Crystals of four elements: band gap on the k-point mesh, formation energy, volume per atom and net spin moment per atom

The following table gives band gap on the k-point mesh, formation energy, volume per atom and net spin moment per atom for 7 crystals of four elements, as calculated by VASP at the PBE+U level. Gaps under 0.1 eV are given as zero.

```
crystal      structure  gap on the k-point mesh (eV)  formation energy (eV/atom)  volume per atom (Å³)  net moment per atom (μB)
GaNi2SbO6           R3                          1.72                       -1.74                  10.7                     0.000
MgMn3Zn4O8          Cm                          0.29                       -2.00                  13.0                     0.312
Ba5Fe2RuO10     I4/mmm                          0.00                       -2.31                  16.6                     0.062
Ca3FeCoO6         R-3c                          0.56                       -2.45                  12.1                     0.818
Rb2KNi2F7       I4/mmm                          5.74                       -2.71                  15.5                     0.000
Li2Ti2MnO7      P2_1/m                          0.88                       -2.78                  10.9                     0.250
Ca2CoSi2O7     P-42_1m                          3.33                       -3.08                  13.2                     0.000
```

In most cases, the larger the net spin moment per atom, the smaller the band gap on the k-point mesh. Ca3FeCoO6 and Ba5Fe2RuO10 do not follow this tendency. The net spin moment per atom of Ca3FeCoO6 is larger (0.818 μB vs. 0.062 μB), yet its band gap on the k-point mesh is larger than that of Ba5Fe2RuO10 (0.56 eV vs. 0.00 eV).

Whether each crystal can be synthesised is not determined by calculations of this kind, and some of them are hypothetical.